# Computed values for crystals of space group Pm-3m that contain gallium: lattice parameter a, formation energy and density

This table gives calculated values of the lattice parameter a, formation energy and density for 13 crystals of space group Pm-3m that contain gallium. The calculations were carried out with PBEsol in the unnamed code.

| crystal | a (Å) | formation energy (eV/atom) | density (g/cm³) |
|---|---|---|---|
| YGa6 | 5.846 | 0.4792 | 4.22 |
| LaGa6 | 5.813 | 0.2790 | 4.71 |
| GaIn3P4 | 5.379 | -0.0097 | 5.74 |
| Ga3InP4 | 5.197 | -0.0165 | 5.30 |
| Sr3GaO | 5.070 | -1.2695 | 4.44 |
| Ga4P3N | 4.925 | 0.1621 | 5.36 |
| Y3GaO | 4.642 | -1.5062 | 5.85 |
| GaCd3N | 4.545 | 0.4895 | 7.44 |
| Ga4PN3 | 4.504 | 0.2372 | 6.40 |
| Mg3GaN | 4.261 | -0.4122 | 3.36 |
| Zn3GaN | 4.123 | 0.3527 | 6.63 |
| GaCu3N | 3.916 | 0.2702 | 7.59 |
| Mn3GaN | 3.722 | -0.4205 | 8.00 |

The largest lattice parameter a in the table belongs to YGa6 (5.846 Å), while Mn3GaN has the smallest (3.722 Å). A larger lattice parameter a usually goes together with a lower density in this table. Not every pair follows this rule. With 5.379 Å against 4.261 Å, GaIn3P4 has a larger lattice parameter a than Mg3GaN, but its density is higher: 5.74 g/cm³ compared with 3.36 g/cm³. The mean lattice parameter a is 4.285 Å among the 7 crystals that contain nitrogen and 5.325 Å among those that do not.